**Crystals that contain silver: basal-plane product of resistivity and mean free path and Debye temperature**

Each row gives the basal-plane product of resistivity and mean free path and Debye temperature of one of 9 crystals that contain silver, as calculated with PBEsol in VASP 6.6.1.

```
crystal   structure  basal-plane product of resistivity and mean free path (×10⁻¹⁶ Ω m²)  elastic Debye temperature (K)
NiAgRu2      P4/mmm                                                                  4.8                          387.1
CuAgIrRu       P4mm                                                                  8.2                          380.3
Al3Ag         P-6m2                                                                  7.8                          359.3
NiCu2Ag       P-3m1                                                                  7.2                          344.5
In3NiAg        P3m1                                                                 14.6                          247.6
GaAg2Au       P-6m2                                                                 10.2                          216.9
AlAg       I4_1/amd                                                                  8.1                          189.1
AgO        P4_2/mmc                                                                 20.9                          168.6
AgPb         P4/nmm                                                                  9.4                          129.0
```

Of all entries, NiAgRu2 has the highest Debye temperature, at 387.1 K, and AgPb the lowest, at 129.0 K. Where the Debye temperature is higher, the basal-plane product of resistivity and mean free path is mostly smaller.

The tendency fails for CuAgIrRu and NiCu2Ag. Although CuAgIrRu has the higher Debye temperature (380.3 K against 344.5 K), its basal-plane product of resistivity and mean free path is larger (8.2 ×10⁻¹⁶ Ω m² against 7.2 ×10⁻¹⁶ Ω m²). For the 3 crystals that contain nickel, the mean Debye temperature is 326.4 K, against 240.5 K for the others.